Maximum atomic spin moment and maximum gap near the Fermi level of silicon vacancies in crystals that contain oxygen

For 7 silicon vacancies in crystals that contain oxygen, I ran HSE06@PBE calculations in GPAW and collected the maximum atomic spin moment and maximum gap near the Fermi level in the table below. Before these calculations, the structures had been relaxed with PBEsol.

| crystal | crystal structure | defect | max. spin moment of an atom (μB) | max. gap near the Fermi level (eV) |
|---|---|---|---|---|
| SiO2 | C2 | Si vacancy (site 1 of 2), cell of 35 atoms | 0.39 | 4.08 |
| Al2SiO5 | P-1 | Si vacancy (site 1 of 2), cell of 31 atoms | 0.52 | 3.84 |
| Si3GeO8 | C2 | Si vacancy (site 2 of 2), cell of 23 atoms | 0.59 | 2.73 |
| SiGeN2O | P2_1 | Si vacancy, cell of 29 atoms | 0.42 | 2.69 |
| Si2GeO6 | C2 | Si vacancy, cell of 35 atoms | 0.61 | 2.62 |
| Y2Si2O7 | C2/m | Si vacancy, cell of 32 atoms | 0.60 | 2.41 |
| LaNbSi2O8 | I-4m2 | Si vacancy (site 1 of 2), cell of 35 atoms | 0.34 | 2.33 |

The extremes of the maximum atomic spin moment are the Si vacancy in Si2GeO6 at 0.61 μB and the Si vacancy in LaNbSi2O8 at 0.34 μB. In this table the maximum atomic spin moment and the maximum gap near the Fermi level show no clear relation.